### Calculated gap between filled and empty levels, maximum shift of a host atom, outward shift of the neighbours and maximum atomic spin moment of point defects in crystals that contain silicon

The following table gives the gap between filled and empty levels, maximum shift of a host atom, outward shift of the neighbours and maximum atomic spin moment of 9 point defects in crystals that contain silicon, as calculated with PBE in VASP 6.6.1.

```
crystal,crystal structure,defect,gap between filled and empty levels (eV),max. shift of a host atom (Å),mean outward shift of neighbours (Å),max. spin moment of an atom (μB)
Si3Ge3N8,R3,"N vacancy (next to 3 Ge), cell of 27 atoms",0.000,0.13,-0.13,0.114
Si2N2O,Cmc2_1,"N vacancy, cell of 29 atoms",0.718,0.29,-0.08,0.171
Si2CN4,Aea2,"N vacancy (3-fold site), cell of 27 atoms",0.539,0.50,-0.06,0.166
Si4SnC5,I-4m2,"C vacancy (site 1 of 3), cell of 49 atoms",0.000,0.09,0.00,0.115
FeSi,P2_13,"Si-on-Fe antisite, cell of 32 atoms",0.000,0.16,0.02,0.451
VInSi2O8,I-4m2,"V-on-Si antisite (site 1 of 2), cell of 36 atoms",0.000,0.08,0.06,0.440
Ge2SiN4,I-42d,"Si vacancy, cell of 27 atoms",0.162,0.14,0.08,0.486
Zn2SiGeN4,Pc,"Zn vacancy (site 1 of 2), cell of 31 atoms",0.000,0.19,0.16,0.282
Mg2SiSnN4,I-4,"Mg vacancy (site 1 of 2), cell of 31 atoms",0.447,0.20,0.20,0.330
```

Among these crystals, the N vacancy in Si3Ge3N8 had the smallest outward shift of the neighbours (−0.13 Å) and the Mg vacancy in Mg2SiSnN4 the largest (0.20 Å). In most cases, a larger outward shift of the neighbours was accompanied by a larger maximum atomic spin moment. This did not hold for the Zn vacancy in Zn2SiGeN4 and the Si-on-Fe antisite in FeSi. The outward shift of the neighbours of the Zn vacancy in Zn2SiGeN4, 0.16 Å, exceeded that of the Si-on-Fe antisite in FeSi, 0.02 Å, but the maximum atomic spin moment of the Zn vacancy in Zn2SiGeN4 was smaller, at 0.282 μB against 0.451 μB. Another exception involved the C vacancy in Si4SnC5 and the N vacancy in Si2N2O. Although the C vacancy in Si4SnC5 had the larger outward shift of the neighbours, at 0.00 Å against −0.08 Å for the N vacancy in Si2N2O, its maximum atomic spin moment of 0.115 μB was smaller than the 0.171 μB found for the N vacancy in Si2N2O.